## Calculated ionisation energy, minimum direct gap and electron affinity of films with (100) faces

Here 8 films with (100) faces are set side by side by their ionisation energy, minimum direct gap and electron affinity. Every value was computed with PBEsol+D3(BJ) using SIESTA. Before these calculations, the crystal structures had been relaxed with a different method, PBE.

| crystal | crystal structure | film | ionisation energy (eV) | minimum direct gap (eV) | electron affinity (eV) |
|---|---|---|---|---|---|
| SiGeO4(100) | Cmmm | 12.3 Å | 8.03 | 2.27 | 5.766 |
| GaInO3(100) | C2/m | 6.5 Å | 6.74 | 1.73 | 5.034 |
| SnSiO4(100) | P-42_1m | 9.1 Å | 7.32 | 1.65 | 5.662 |
| Zn5TeSeS3(100) | Imm2 | 8.0 Å | 5.13 | 1.65 | 3.481 |
| MgPbO2(100) | P4/nmm | 9.6 Å | 4.86 | 1.49 | 3.373 |
| Cd5Te2Se3(100) | Imm2 | 9.0 Å | 5.62 | 1.47 | 4.151 |
| In2SeS2(100) | C2 | 14.8 Å | 5.93 | 0.50 | 5.437 |
| GeSnO4(100) | Pmn2_1 | 7.7 Å | 6.49 | 0.19 | 6.303 |

- The largest electron affinity in the table belongs to GeSnO4(100), at 6.303 eV, while MgPbO2(100) sits at the other end with 3.373 eV.
- As a rule, crystals with a larger electron affinity here also have a higher ionisation energy, though the pattern is not without exceptions.
- GeSnO4(100) and SnSiO4(100) go against the tendency: GeSnO4(100) has the larger electron affinity of the two (6.303 eV against 5.662 eV), while its ionisation energy is lower (6.49 eV against 7.32 eV).